Computed values of maximum atomic spin moment, change in volume per atom, distance to the site's neighbours and gap between filled and empty levels for point defects in crystals that contain magnesium

Using PBEsol in the unnamed code, the maximum atomic spin moment, change in volume per atom, distance to the site's neighbours and gap between filled and empty levels were calculated for 8 point defects in crystals that contain magnesium, and these values make up the table below.

\begin{tabular}{lrrrrrr}
\hline
crystal & crystal structure & defect & max. spin moment of an atom (μB) & change in volume (\%) & mean distance to neighbours (Å) & gap between filled and empty levels (eV) \\
\hline
Mg2C & antifluorite & Co-doped, cell of 48 atoms & 1.940 & -1.01 & 2.289 & 0.2 \\
MgInAg2F7 & Imma & Hg-doped, cell of 44 atoms & 0.261 & -0.31 & 2.322 & 0.0 \\
MgZn2Te3 & Imm2 & Bi-doped, cell of 30 atoms & 0.262 & 3.04 & 3.094 & 0.3 \\
MgF2 & rutile & S-doped, cell of 24 atoms & 0.516 & 6.73 & 2.360 & 0.8 \\
MgTi2O5 & Cmcm & P-doped, cell of 48 atoms & 0.408 & 3.07 & 2.430 & 0.7 \\
La2MgMnO6 & R-3 & Li-doped, cell of 40 atoms & 2.352 & -1.00 & 2.017 & 0.0 \\
MgO & rock salt & 3.7\% Nb & 1.586 & 1.33 & 2.211 & 0.4 \\
Mg2GeO4 & spinel & Bi-doped, cell of 56 atoms & 0.169 & 2.84 & 2.095 & 0.1 \\
\hline
\end{tabular}

Crystals with a larger gap between filled and empty levels tend to have a larger change in volume per atom as well, although this is a general tendency and not a strict rule. When Co-doped Mg2C and Hg-doped MgInAg2F7 are compared, the tendency is reversed: Co-doped Mg2C has the larger gap between filled and empty levels, 0.2 eV against 0.0 eV, yet its change in volume per atom is smaller, −1.01 % against −0.31 %.